# Table of formation energy and mean nearest-neighbour distance for crystals of space group I4/mmm that contain ruthenium

For 12 crystals of space group I4/mmm that contain ruthenium we calculated the formation energy and mean nearest-neighbour distance with PBEsol in VASP 6.6.1, and the results are gathered in the table below.

```
crystal     formation energy (eV/atom)  mean nearest-neighbour distance (Å)
Nb2Ru                          −0.1751                               2.7398
TiRu3                          −0.1509                               2.6739
LaRu2As2                       −0.7807                               2.5910
K3Ru2Br10O                     −1.0222                               2.5386
Ca3Ru2O7                       −2.0349                               2.0499
RuGe2                          −0.0189                               2.6429
Ti3Ru2                         −0.6335                               2.6244
Al6Cu2Ru                       −0.2114                               2.4919
Al3Ru2                         −0.6791                               2.5380
Co2NiRuSi8                     −0.5045                               2.3175
Ta2AgRu                         0.0772                               2.8187
SrRu2P2                        −0.9553                               2.4996
```

On the whole, the mean nearest-neighbour distance follows the formation energy: where the formation energy is higher, the mean nearest-neighbour distance tends to be larger too. Al6Cu2Ru and LaRu2As2 break the pattern: Al6Cu2Ru has the higher formation energy of the two (−0.2114 eV/atom versus −0.7807 eV/atom), and still its mean nearest-neighbour distance (2.4919 Å) is smaller than that of LaRu2As2 (2.5910 Å). Looking at the mean nearest-neighbour distance, the values span from 2.0499 Å for Ca3Ru2O7 to 2.8187 Å for Ta2AgRu.